Calculated values (r2SCAN, GPAW) of the shear modulus, Debye temperature and mean nearest-neighbour distance are tabulated for 11 crystals of space group Pm-3m.

| crystal | shear modulus (GPa) | elastic Debye temperature (K) | mean nearest-neighbour distance (Å) |
|---|---|---|---|
| BaB6 | 138.68 | 830.49 | 1.954 |
| Hf3TaC4 | 210.67 | 573.60 | 2.297 |
| Na3LiH4 | 24.73 | 608.72 | 2.322 |
| Sc3TlC | 90.12 | 468.90 | 2.456 |
| Ge | 30.68 | 275.41 | 2.674 |
| Li4Br3Cl | 20.07 | 306.25 | 2.705 |
| As | 47.84 | 337.93 | 2.706 |
| Ca3MgSe4 | 37.21 | 351.52 | 2.923 |
| Ca3AsBr3 | 25.59 | 289.03 | 2.964 |
| BaSr3S4 | 32.26 | 314.08 | 3.080 |
| Ca3AsI3 | 21.29 | 235.15 | 3.117 |

Where the Debye temperature is higher, the mean nearest-neighbour distance is mostly smaller. Ca3MgSe4 and Ge run against this. Ca3MgSe4 has the higher Debye temperature (351.52 K against 275.41 K), but its mean nearest-neighbour distance, 2.923 Å, is larger than the 2.674 Å of Ge. Ca3AsI3 has the largest mean nearest-neighbour distance (3.117 Å) and BaB6 the smallest mean nearest-neighbour distance (1.954 Å).